Values of maximum gap near the Fermi level, distance to the site's neighbours and change in volume per atom in point defects in crystals that contain chlorine

This table covers 14 point defects in crystals that contain chlorine. Their maximum gap near the Fermi level, distance to the site's neighbours and change in volume per atom were obtained from calculations with PBE in VASP.

| crystal | crystal structure | defect | max. gap near the Fermi level (eV) | mean distance to neighbours (Å) | change in volume (%) |
|---|---|---|---|---|---|
| CsCl | rock salt | Te-doped, cell of 32 atoms | 3.217 | 3.74 | 2.610 |
| Cs2TeCl6 | Fm-3m | K-doped, cell of 36 atoms | 2.736 | 3.74 | −1.507 |
| CaClF | Pmmn | 12.5% Se, +1.2% biaxial strain in the (100) plane | 3.811 | 3.22 | 0.891 |
| LiSnCl3 | R3c | Hg-doped, cell of 30 atoms | 1.887 | 3.14 | 9.717 |
| SrCl2 | fluorite | 6.25% Se | 4.076 | 3.12 | 1.352 |
| Na6BrCl5 | Cmmm | Cd-doped, cell of 24 atoms | 2.790 | 2.99 | 2.305 |
| LaClO | P4/nmm | As-doped, cell of 24 atoms | 1.959 | 2.74 | 7.250 |
| Ag2BrCl | R-3m | 7.14% Zn, −1.5% biaxial strain in the (0001) plane | 0.694 | 2.64 | 0.560 |
| LiAg3Cl4 | P-43m | 16.7% Mg | 1.813 | 2.41 | 1.180 |
| Rb2TiCl6 | Fm-3m | W-doped, cell of 36 atoms | 1.974 | 2.39 | 0.159 |
| RbVCl3 | P6_3/mmc | 8.33% S | 0.275 | 2.36 | −1.402 |
| KAuCl4 | P2_1/c | Pt-doped, cell of 24 atoms | 1.029 | 2.28 | −0.266 |
| Cs2InAgCl6 | Fm-3m | Si-doped, cell of 40 atoms | 0.636 | 2.25 | −0.494 |
| YBi2ClO4 | P4/mmm | Ti-doped, cell of 32 atoms | 1.676 | 1.95 | −1.551 |

Where the distance to the site's neighbours is larger, the maximum gap near the Fermi level is usually larger too. One departure from the trend concerns K-doped Cs2TeCl6 and SrCl2 with 6.25% Se. The distance to the site's neighbours is 3.74 Å for K-doped Cs2TeCl6 and 3.12 Å for SrCl2 with 6.25% Se, while the maximum gap near the Fermi level is 2.736 eV and 4.076 eV respectively, so the maximum gap near the Fermi level of K-doped Cs2TeCl6 is smaller. A close match in distance to the site's neighbours between Hg-doped LiSnCl3 (3.14 Å) and SrCl2 with 6.25% Se (3.12 Å) does not extend to the maximum gap near the Fermi level, which is 1.887 eV and 4.076 eV respectively. The maximum gap near the Fermi level is largest for SrCl2 with 6.25% Se, with 4.076 eV, and smallest for RbVCl3 with 8.33% S, with 0.275 eV. The 3 crystals that contain silver have a mean maximum gap near the Fermi level of 1.048 eV. For the others, the mean is 2.312 eV.